**Work function, density of states near the Fermi level and surface energy of films with (0001) faces from calculation**

All values of work function, density of states near the Fermi level and surface energy in the table refer to 9 films with (0001) faces and were computed with GPAW at the PBE level.

| crystal | crystal structure | film | work function (eV) | DOS within 0.2 eV of the Fermi level (states/eV per atom) | surface energy (J/m²) |
|---|---|---|---|---|---|
| Ag3As(0001) | P6_3/mmc | 7.2 Å | 4.6 | 0.42 | 0.60 |
| Pd(0001) | hcp | 6.8 Å | 5.3 | 2.38 | 1.25 |
| Pt2Rh(0001) | CdI2 type | 20.4 Å | 5.5 | 1.95 | 1.35 |
| Li3Ga2(0001) | R-3m | 13.8 Å | 4.2 | 0.42 | 1.65 |
| Ni(0001) | hcp | 6.1 Å | 5.1 | 2.09 | 1.86 |
| Ir(0001) | hcp | 20.0 Å | 5.6 | 1.36 | 2.20 |
| NbSi2(0001) | P6_422 | 8.8 Å | 4.0 | 0.81 | 2.25 |
| Ru(0001) | hcp | 8.5 Å | 5.0 | 1.28 | 2.63 |
| TaW3(0001) | R-3m | 3.7 Å | 4.1 | 1.21 | 3.31 |

The work function and the density of states near the Fermi level tend to increase together, so that crystals whose work function is larger mostly show a higher density of states near the Fermi level. This trend does not hold for every pair, however. Of Ag3As(0001) and TaW3(0001), Ag3As(0001) has the larger work function (4.6 eV against 4.1 eV), yet its density of states near the Fermi level (0.42 states/eV per atom) is lower than that of TaW3(0001) (1.21 states/eV per atom).